Here are 15 crystals that contain tin with their maximum zone-centre phonon frequency without LO shift and density. These values come from PET-OMAD-S calculations run in UPET 0.3.1.

| crystal | max. phonon at Γ, no LO shift (cm⁻¹) | density (g/cm³) |
|---|---|---|
| Re3Sn (Pm-3n) | 218.4 | 17.839 |
| ZrNi2Sn (Heusler) | 190.5 | 9.007 |
| SrAlSnH (P3m1) | 1257.2 | 4.544 |
| GeSn (wurtzite) | 226.2 | 5.574 |
| Sn8Te7S (Pmmm) | 136.4 | 6.473 |
| Cd3SnS4 (Pm-3m) | 234.7 | 5.920 |
| CrSnO5 (Pm) | 956.5 | 4.842 |
| AuPdSn2 (P-3m1) | 191.8 | 10.752 |
| TiSnSe4 (Imma) | 272.6 | 5.581 |
| TaSi3SnC3 (Pmm2) | 1092.3 | 6.054 |
| ScNbSn4 (F222) | 253.7 | 7.952 |
| WSnS5 (I4mm) | 524.3 | 3.732 |
| BeSnPbSe3 (P3m1) | 445.9 | 6.497 |
| PbSnS2 (P4/nmm) | 201.8 | 6.562 |
| PtSn2 (fluorite) | 142.2 | 10.710 |

The highest maximum zone-centre phonon frequency without LO shift in the table belongs to SrAlSnH (1257.2 cm⁻¹). The lowest belongs to Sn8Te7S (136.4 cm⁻¹). As a rough rule, crystals with a higher density here tend to have a lower maximum zone-centre phonon frequency without LO shift, though not in every case. Re3Sn and Sn8Te7S go against the trend. The density is higher for Re3Sn (17.839 g/cm³ versus 6.473 g/cm³), but the maximum zone-centre phonon frequency without LO shift of Re3Sn (218.4 cm⁻¹) is higher than that of Sn8Te7S (136.4 cm⁻¹). A further case is BeSnPbSe3 against GeSn. With 6.497 g/cm³ against 5.574 g/cm³, BeSnPbSe3 has the higher density, but its maximum zone-centre phonon frequency without LO shift is higher: 445.9 cm⁻¹ against 226.2 cm⁻¹.